# Crystals of space group I4/mmm that contain platinum: calculated formation energy, density of states near the Fermi level, maximum atomic spin moment and degree of spin polarisation near the Fermi level

Table 1 gives calculated values of formation energy, density of states near the Fermi level, maximum atomic spin moment and degree of spin polarisation near the Fermi level for 7 crystals of space group I4/mmm that contain platinum. The calculations used PBEsol and were run in Quantum ESPRESSO.

```json
[
  {"crystal": "Ni2Pt", "formation energy (eV/atom)": -0.03, "DOS within 0.2 eV of the Fermi level (states/eV per atom)": 1.6, "max. spin moment of an atom (μB)": 0.73, "degree of spin polarisation (%)": 69.8},
  {"crystal": "Co8Pt", "formation energy (eV/atom)": 0.00, "DOS within 0.2 eV of the Fermi level (states/eV per atom)": 1.0, "max. spin moment of an atom (μB)": 1.75, "degree of spin polarisation (%)": 69.4},
  {"crystal": "Fe2Pt", "formation energy (eV/atom)": -0.07, "DOS within 0.2 eV of the Fermi level (states/eV per atom)": 0.9, "max. spin moment of an atom (μB)": 2.75, "degree of spin polarisation (%)": 68.7},
  {"crystal": "Co4Pt5", "formation energy (eV/atom)": -0.06, "DOS within 0.2 eV of the Fermi level (states/eV per atom)": 1.0, "max. spin moment of an atom (μB)": 1.94, "degree of spin polarisation (%)": 49.0},
  {"crystal": "HfCo2Pt2", "formation energy (eV/atom)": -0.33, "DOS within 0.2 eV of the Fermi level (states/eV per atom)": 0.9, "max. spin moment of an atom (μB)": 1.65, "degree of spin polarisation (%)": 48.2},
  {"crystal": "Fe4Ni3Pt", "formation energy (eV/atom)": -0.10, "DOS within 0.2 eV of the Fermi level (states/eV per atom)": 0.6, "max. spin moment of an atom (μB)": 2.70, "degree of spin polarisation (%)": 40.1},
  {"crystal": "Mn4Pt5", "formation energy (eV/atom)": -0.21, "DOS within 0.2 eV of the Fermi level (states/eV per atom)": 0.8, "max. spin moment of an atom (μB)": 3.59, "degree of spin polarisation (%)": 13.6}
]
```

In most cases, a higher density of states near the Fermi level goes with a higher degree of spin polarisation near the Fermi level. Co4Pt5 runs against this tendency when compared with Fe2Pt. Its density of states near the Fermi level is higher, with 1.0 states/eV per atom as opposed to 0.9 states/eV per atom. Its degree of spin polarisation near the Fermi level, however, is lower, with 49.0 % as opposed to 68.7 %. Ni2Pt shows the highest degree of spin polarisation near the Fermi level in the table, with 69.8 %. Mn4Pt5 lies at the other end, with 13.6 %.